This table gives calculated mean nearest-neighbour distance and formation energy of 20 crystals that contain antimony. The calculations were done with SevenNet-0 in SevenNet.

| crystal | structure | mean nearest-neighbour distance (Å) | formation energy (eV/atom) |
|---|---|---|---|
| GeBiSbSe4 | I-4m2 | 2.86 | -0.2078 |
| SbAs | R3m | 2.76 | -0.0057 |
| Ta3Sb | Pm-3n | 2.73 | -0.1076 |
| Si3Sb4 | P6_3/m | 2.64 | 0.3525 |
| In6Sb2AsP3 | P31m | 2.64 | -0.1512 |
| NaSbS2 | C2/m | 2.59 | -0.6694 |
| ZnCd2Sb2P4 | P-42m | 2.58 | 0.1628 |
| Ca2SbPS6 | Fm-3m | 2.55 | -0.6031 |
| Al3In3Sb2As3P | P31m | 2.54 | -0.2827 |
| Ga3In3Sb3AsP2 | Pm | 2.54 | -0.1760 |
| Ge2Sb2Se2S3 | Cm | 2.53 | -0.2134 |
| MnNi2Sb | P6_3/mmc | 2.53 | -0.1059 |
| Mn2Cu2SbAs | P2_1/m | 2.52 | 0.0240 |
| AlSbAsP | P3m1 | 2.51 | -0.2033 |
| Al3GaSbAs3 | Ima2 | 2.50 | -0.3781 |
| Al2Ga5Sb4P3 | R3m | 2.49 | -0.2465 |
| AlGa5Sb5N | Cm | 2.47 | -0.0347 |
| Al4BSb2As3 | Imm2 | 2.37 | -0.1795 |
| B6Sb2AsP3 | Pm | 2.04 | -0.0156 |
| GaSbN2 | P3m1 | 2.03 | 0.1493 |

Across these crystals, the mean nearest-neighbour distance varies without a clear dependence on the formation energy. Si3Sb4 and NaSbS2 mark the two ends of the range in formation energy, with 0.3525 eV/atom and -0.6694 eV/atom.